### A comparison of Grüneisen parameter, elastic constant C12, melting point and linear thermal expansion coefficient at 300 K across crystals with the antifluorite structure

This table summarises the Grüneisen parameter, elastic constant C12, melting point and linear thermal expansion coefficient at 300 K of 6 crystals with the antifluorite structure. The values are not measured but were calculated with PBEsol in VASP 6.6.1. Melting was simulated with a machine-learned potential, and the result corrected to PBEsol.

| crystal | Grüneisen parameter at 300 K | C12 (GPa) | melting point (K) | linear thermal expansion at 300 K (×10⁻⁶/K) |
|---|---|---|---|---|
| Ga2Pt | 1.7 | 119 | 1082.3 | 10.1 |
| Al2Au | 1.7 | 96 | 1207.5 | 10.2 |
| Ca2Ge | 1.2 | 15 | 1193.4 | 14.6 |
| Rb2Se | 1.3 | 10 | 924.1 | 28.4 |
| K2Te | 1.3 | 9 | 871.6 | 27.6 |
| Rb2Te | 1.3 | 9 | 886.6 | 28.1 |

In general, the melting point increases with the elastic constant C12, although the correspondence is not strict. One departure concerns Ga2Pt and Al2Au. With an elastic constant C12 of 119 GPa, Ga2Pt exceeds Al2Au (96 GPa), while its melting point, at 1082.3 K, is lower than that of Al2Au, at 1207.5 K. At the extremes of the table are Al2Au, whose melting point of 1207.5 K is the highest melting point listed, and K2Te, whose melting point of 871.6 K is the lowest melting point.